# Density, Drude plasma energy and basal-plane product of resistivity and mean free path for crystals of space group I4mm

The table below gives the density, Drude plasma energy and basal-plane product of resistivity and mean free path of 9 crystals of space group I4mm, which I calculated with PBE in VASP 6.6.1.

| crystal | density (g/cm³) | Drude plasma energy (eV) | basal-plane product of resistivity and mean free path (×10⁻¹⁶ Ω m²) |
|---|---|---|---|
| FeCoNi | 8.6 | 6.018 | 6.04 |
| LaRhSi3 | 6.0 | 4.050 | 16.49 |
| Zr2HfCN2 | 9.0 | 6.293 | 8.80 |
| NiCu3Ru | 9.6 | 5.036 | 5.77 |
| HfNbCrN3 | 9.4 | 6.162 | 6.60 |
| HfTiNbN3 | 9.2 | 7.038 | 5.57 |
| LaAl3Cu | 4.8 | 4.159 | 18.43 |
| Zr2NbCN2 | 7.3 | 6.406 | 7.08 |
| HfTaNbN3 | 12.3 | 8.147 | 4.98 |

Where the basal-plane product of resistivity and mean free path is larger, the density tends to be lower. Zr2HfCN2 and FeCoNi go against this: Zr2HfCN2 has the larger basal-plane product of resistivity and mean free path of the two (8.80 ×10⁻¹⁶ Ω m² against 6.04 ×10⁻¹⁶ Ω m²), yet its density is higher (9.0 g/cm³ against 8.6 g/cm³). Of all entries, HfTaNbN3 shows the highest density (12.3 g/cm³) and LaAl3Cu the lowest (4.8 g/cm³).

I expect the volumes from PBE to be slightly too large and the densities therefore slightly too low. The calculations do not establish that each of these crystals can be made, and some of them are purely hypothetical.